# Computed change in volume per atom and distance to the site's neighbours of point defects in crystals that contain phosphorus

The table lists change in volume per atom and distance to the site's neighbours for 11 point defects in crystals that contain phosphorus, all calculated with HSE06 in the unnamed plane-wave code.

```json
[
  {"crystal": "Ga3InP4", "crystal structure": "Amm2", "defect": "Zn-doped, cell of 32 atoms", "change in volume (%)": -1.7, "mean distance to neighbours (Å)": 2.3561},
  {"crystal": "Sc2BiP", "crystal structure": "P6_3/mmc", "defect": "Sn-doped, cell of 32 atoms", "change in volume (%)": -0.8, "mean distance to neighbours (Å)": 3.0019},
  {"crystal": "CdSnP2", "crystal structure": "I-42d", "defect": "Ag-doped, cell of 32 atoms", "change in volume (%)": -0.7, "mean distance to neighbours (Å)": 2.5040},
  {"crystal": "Al4CdP4Se", "crystal structure": "R3m", "defect": "S-doped, cell of 40 atoms", "change in volume (%)": -0.6, "mean distance to neighbours (Å)": 2.4823},
  {"crystal": "MoP2", "crystal structure": "Cmc2_1", "defect": "Ru-doped, cell of 36 atoms", "change in volume (%)": -0.3, "mean distance to neighbours (Å)": 2.4724},
  {"crystal": "B7P2N5", "crystal structure": "R3m", "defect": "12.5% Si", "change in volume (%)": 0.0, "mean distance to neighbours (Å)": 1.8891},
  {"crystal": "Ca3As2P", "crystal structure": "P-62m", "defect": "La-doped, cell of 36 atoms", "change in volume (%)": 0.7, "mean distance to neighbours (Å)": 3.0047},
  {"crystal": "SrRuP2O8", "crystal structure": "C2/m", "defect": "As-doped, cell of 36 atoms", "change in volume (%)": 1.3, "mean distance to neighbours (Å)": 1.6835},
  {"crystal": "Na2Ge3P3", "crystal structure": "C2/m", "defect": "Ba-doped, cell of 32 atoms", "change in volume (%)": 2.4, "mean distance to neighbours (Å)": 3.4747},
  {"crystal": "Cd2Sn2Sb3P", "crystal structure": "C2", "defect": "25% Bi", "change in volume (%)": 2.5, "mean distance to neighbours (Å)": 2.9941},
  {"crystal": "AuPO4", "crystal structure": "C2/c", "defect": "4.17% Se", "change in volume (%)": 5.5, "mean distance to neighbours (Å)": 2.1924}
]
```

Plotted against each other, distance to the site's neighbours and change in volume per atom scatter without a clear trend in this set.